# Point defects in crystals that contain hafnium compared by outward shift of the neighbours, defect formation energy and maximum shift of a host atom

This table holds outward shift of the neighbours, defect formation energy and maximum shift of a host atom for 16 point defects in crystals that contain hafnium. The values come from MACE-MPA-0 calculations run in MACE 0.3.16.

| crystal | crystal structure | defect | mean outward shift of neighbours (Å) | defect formation energy (eV) | max. shift of a host atom (Å) |
|---|---|---|---|---|---|
| ZrHf3O8 | Amm2 | Hf vacancy (site 2 of 2), cell of 23 atoms | 0.324 | 16.3 | 0.370 |
| Hf2SiSnO8 | Imm2 | Hf vacancy (site 2 of 2), cell of 23 atoms | 0.095 | 15.9 | 0.201 |
| HfGeO4 | Cmmm | Hf vacancy, −0.8% biaxial strain in the (010) plane, cell of 23 atoms | 0.049 | 15.0 | 0.197 |
| Hf4BC3 | Pm-3m | Hf vacancy (next to 6 C), cell of 31 atoms | 0.110 | 7.9 | 0.110 |
| HfTa2NbC4 | I4/mmm | Hf vacancy, cell of 31 atoms | 0.021 | 5.9 | 0.076 |
| HfIr3 | Cu3Au type | Hf vacancy, cell of 31 atoms | −0.089 | 5.7 | 0.089 |
| ZrHfTeS3 | – | Zr vacancy, sheet, cell of 35 atoms | 0.156 | 5.3 | 0.431 |
| Zr2HfTiO8 | I-42m | O vacancy (3-fold site), cell of 23 atoms | 0.119 | 5.3 | 0.251 |
| HfGeSn2O8 | Immm | O vacancy (next to 1 Hf and 2 Sn), cell of 23 atoms | −0.004 | 4.3 | 0.112 |
| ZrHf3Si4Se2S2 | I4mm | Hf vacancy (next to 4 S, 1 Se and 4 Si), cell of 47 atoms | −0.002 | 3.8 | 0.062 |
| Zr7HfN8 | C2/m | Zr vacancy (site 4 of 4), cell of 31 atoms | 0.075 | 2.7 | 0.107 |
| ZrHfMo4 | F-43m | Mo-on-Hf antisite, cell of 24 atoms | −0.028 | 1.7 | 0.030 |
| HfAl2 | P6_3/mmc | Hf vacancy, cell of 35 atoms | 0.017 | 1.6 | 0.040 |
| Zr2HfSiO8 | Cmmm | Zr-on-Hf antisite, cell of 48 atoms | 0.024 | 0.6 | 0.029 |
| BaHfCCl | R3m | Cl-on-C antisite, cell of 28 atoms | 0.378 | −1.2 | 0.379 |
| ZrHf2Si4SnO16 | Immm | Hf-on-Si antisite (site 2 of 2), cell of 24 atoms | 0.201 | −2.3 | 0.330 |

The largest maximum shift of a host atom in the table belongs to the Zr vacancy in ZrHfTeS3, at 0.431 Å. At the other end is the Zr-on-Hf antisite in Zr2HfSiO8, with 0.029 Å. Crystals with a larger outward shift of the neighbours mostly have a larger maximum shift of a host atom as well. The Zr-on-Hf antisite in Zr2HfSiO8 and the Hf vacancy in HfIr3 go against this. The outward shift of the neighbours is 0.024 Å for the Zr-on-Hf antisite in Zr2HfSiO8 and −0.089 Å for the Hf vacancy in HfIr3, while the maximum shift of a host atom is 0.029 Å for the Zr-on-Hf antisite in Zr2HfSiO8 and 0.089 Å for the Hf vacancy in HfIr3, so the Zr-on-Hf antisite in Zr2HfSiO8 has the smaller maximum shift of a host atom despite its larger outward shift of the neighbours.